The following table holds elastic constant C11 and Young's modulus of 16 crystals that contain selenium, as computed with PBEsol in VASP 6.6.1.

\begin{tabular}{lrrr}
\hline
crystal & structure & C11 (GPa) & Young's modulus (GPa) \\
\hline
Na3AsSe4 & P-42\_1c & 39.68 & 23 \\
NaLiAg2Se2 & P4mm & 78.34 & 39 \\
Mg2SeS & P-4m2 & 81.25 & 45 \\
AlCuSe2 & R-3m & 91.68 & 47 \\
In2Se3 & R-3c & 99.33 & 48 \\
CsLaSe2 & R-3m & 62.11 & 48 \\
TlBiSe2 & R-3m & 79.25 & 58 \\
Mg2Zn3Se2S3 & R3m & 98.30 & 61 \\
YTlSe2 & R-3m & 78.84 & 66 \\
Ni3Pb2Se2 & R-3m & 97.36 & 73 \\
Zn5TeSe2S2 & I-4m2 & 114.74 & 76 \\
Zn6TeSe3S2 & P3m1 & 107.18 & 76 \\
Sn4PbSe5 & I4/mmm & 96.40 & 78 \\
Sn3SeS2 & P-3m1 & 102.15 & 83 \\
LiTaSe2 & P6\_3/mmc & 170.11 & 129 \\
Hf2SeN2 & P-3m1 & 295.02 & 226 \\
\hline
\end{tabular}

Among these crystals, Hf2SeN2 shows the highest elastic constant C11 (295.02 GPa), while Na3AsSe4 shows the lowest (39.68 GPa). The elastic constant C11 and the Young's modulus tend to rise together here: a higher elastic constant C11 usually comes with a higher Young's modulus. Compare In2Se3 with YTlSe2: the elastic constant C11 of In2Se3 is higher (99.33 GPa against 78.84 GPa), and still its Young's modulus is lower, at 48 GPa against 66 GPa.